### Change in volume per atom and distance to the site's neighbours of point defects in crystals that contain germanium

The numbers in this table are calculated, not measured: change in volume per atom and distance to the site's neighbours for 9 point defects in crystals that contain germanium, from PET-OMAD-S runs in UPET.

| crystal | crystal structure | defect | change in volume (%) | mean distance to neighbours (Å) |
|---|---|---|---|---|
| Ge | R-3 | 6.25% Sn | 3.2 | 2.70 |
| Si8GeC7 | Pm | In-doped, cell of 32 atoms | 2.9 | 2.19 |
| Si6GeC5 | Pmm2 | In-doped, cell of 48 atoms | 1.9 | 2.18 |
| Mo3Si5Ge | Fmm2 | As-doped, cell of 27 atoms | 0.8 | 2.65 |
| Si4Ge2C | Cm | 12.5% Ga | 0.0 | 2.36 |
| YCo2Ge2 | I4/mmm | As-doped, cell of 25 atoms | -0.1 | 2.35 |
| BaLiAgGeSe4 | I-4 | Ga-doped, cell of 32 atoms | -0.2 | 2.39 |
| Ge4Sn2Te3Se3 | Cm | 11.1% Sb | -0.6 | 2.95 |
| Si2Ge | Cm | 12.5% P | -1.0 | 2.35 |

Of all crystals in the table, Ge with 6.25% Sn has the largest change in volume per atom (3.2 %) and Si2Ge with 12.5% P the smallest change in volume per atom (-1.0 %). Change in volume per atom and distance to the site's neighbours look unrelated in this set, at least as far as we can tell from the table.